The table below collects the change in volume per atom and substitution energy for 9 point defects in crystals that contain potassium. Every value comes from a PBEsol calculation carried out in VASP.

| crystal | crystal structure | defect | change in volume (%) | substitution energy (eV) |
|---|---|---|---|---|
| K2MoCl6 | Fm-3m | In-doped, cell of 36 atoms | 2.727 | -0.4 |
| K3GaO3 | C2/m | Sr-doped, cell of 28 atoms | 1.976 | -0.2 |
| KAlSiO4 | P6_3 | Fe-doped, cell of 42 atoms | 1.335 | 6.8 |
| KN3 | I4/mcm | C-doped, +1.5% biaxial strain in the (001) plane, cell of 32 atoms | 1.222 | 2.2 |
| KMo3S3 | P6_3/m | Nb-doped, cell of 28 atoms | 0.453 | -0.4 |
| K2Hg2BiSb | P-6m2 | In-doped, cell of 24 atoms | 0.433 | 0.6 |
| KNaTaNbO6 | Pmmm | Ti-doped, cell of 40 atoms | -0.555 | 1.4 |
| KI | CsCl type | Br-doped, cell of 32 atoms | -1.114 | -0.4 |
| K3SbTe4 | I-43m | As-doped, cell of 32 atoms | -1.352 | 1.6 |

Of all entries, In-doped K2MoCl6 has the largest change in volume per atom, at 2.727 %, while As-doped K3SbTe4 has the smallest change in volume per atom, at -1.352 %. There is no evident connection between the change in volume per atom and the substitution energy of the crystals listed here.

Every defect is treated as neutral, and its energy is given for the exchange of atoms with the pure elements.